**Computed gap between filled and empty levels, outward shift of the neighbours and defect formation energy, point defects in crystals that contain cadmium**

Calculations with r2SCAN in the unnamed plane-wave code gave the gap between filled and empty levels, outward shift of the neighbours and defect formation energy shown below for 16 point defects in crystals that contain cadmium.

\begin{tabular}{lrrrrr}
\hline
crystal & crystal structure & defect & gap between filled and empty levels (eV) & mean outward shift of neighbours (Å) & defect formation energy (eV) \\
\hline
ZnCd3HgSe5 & Cm & Se vacancy (site 6 of 6), cell of 39 atoms & 1.32 & -0.41 & 1.87 \\
Zn2Cd2HgS5 & R3m & S vacancy (next to 3 Cd and 1 Zn), cell of 29 atoms & 1.18 & -0.32 & 2.84 \\
Cd2Hg2Te3Se & R3m & Cd vacancy (next to 4 Te), cell of 31 atoms & 0.00 & -0.24 & 2.58 \\
ZnCd5Se3S3 & P3m1 & S vacancy (site 1 of 3), cell of 47 atoms & 1.40 & -0.23 & 3.03 \\
Zn3CdO4 & P3m1 & Zn-on-Cd antisite, cell of 32 atoms & 0.75 & -0.17 & -1.12 \\
Cd5Te2SeS2 & R3m & Se-on-Te antisite (site 1 of 2), cell of 30 atoms & 0.42 & -0.13 & -0.53 \\
CdHg2Te2Se & P3m1 & Se-on-Te antisite (next to 1 Cd and 3 Hg), cell of 24 atoms & 0.00 & -0.12 & -0.17 \\
MgCdSeS & P3m1 & Mg vacancy, cell of 35 atoms & 0.00 & 0.03 & 5.85 \\
CdPbAs2 & I-42d & As vacancy, cell of 31 atoms & 0.00 & 0.05 & 0.58 \\
Mg3Cd3Te2S4 & Pm & Cd-on-Mg antisite (site 1 of 3), cell of 48 atoms & 1.42 & 0.08 & 1.42 \\
Cd4SeS3 & P3m1 & Se-on-S antisite (site 1 of 3), cell of 32 atoms & 1.29 & 0.08 & 0.15 \\
Cd2SeS & I-42d & Se-on-S antisite, cell of 40 atoms & 1.25 & 0.09 & 0.14 \\
ZnCd2Hg3Te3S3 & Cm & Te-on-Hg antisite (site 1 of 2), cell of 36 atoms & 0.16 & 0.11 & 1.82 \\
Cd3Cu2Sn3O8 & C2 & Cd-on-Sn antisite (site 1 of 2), cell of 32 atoms & 0.71 & 0.13 & 1.15 \\
MgZnCd2S4 & Pm & Cd-on-Zn antisite, cell of 32 atoms & 2.23 & 0.17 & 0.18 \\
Na3Li3CdBr8 & C2/m & Li vacancy (site 2 of 2), cell of 29 atoms & 0.00 & 0.17 & 4.36 \\
\hline
\end{tabular}

The 5 crystals that contain mercury have a mean outward shift of the neighbours of -0.20 Å. The others average 0.02 Å. For these crystals, the outward shift of the neighbours is not a useful indicator of the defect formation energy. Each defect is neutral, and its energy is taken with respect to the pure elements as the source or sink of atoms.